# Crystals of space group C2/m that contain selenium: formation energy and lattice parameter b

Below are formation energy and lattice parameter b of 14 crystals of space group C2/m that contain selenium. None of the values is measured. They were computed in GPAW with r2SCAN+D3(BJ).

```
crystal	formation energy (eV/atom)	b (Å)
As2Se3	-0.12	3.73
RuSe4	-0.20	3.77
GeSn2Se6	-0.34	3.75
GeSnSe2S2	-0.36	3.62
TaPt2Se6	-0.52	3.67
MoTeSe	-0.53	3.41
NbSnSe4	-0.65	3.66
InSe	-0.65	4.10
AlSe	-0.76	3.76
MoSeS	-0.92	3.23
Hf3Te2Se2S2	-1.47	3.78
Zr2TiSe6	-1.48	3.71
Hf3TiSe8	-1.49	3.71
HfSeS	-1.73	3.69
```

The lattice parameter b and the formation energy show no clear relation in this table. By lattice parameter b, As2Se3 and Hf3TiSe8 are almost equal, at 3.73 Å and 3.71 Å. By formation energy, they are not, at -0.12 eV/atom and -1.49 eV/atom.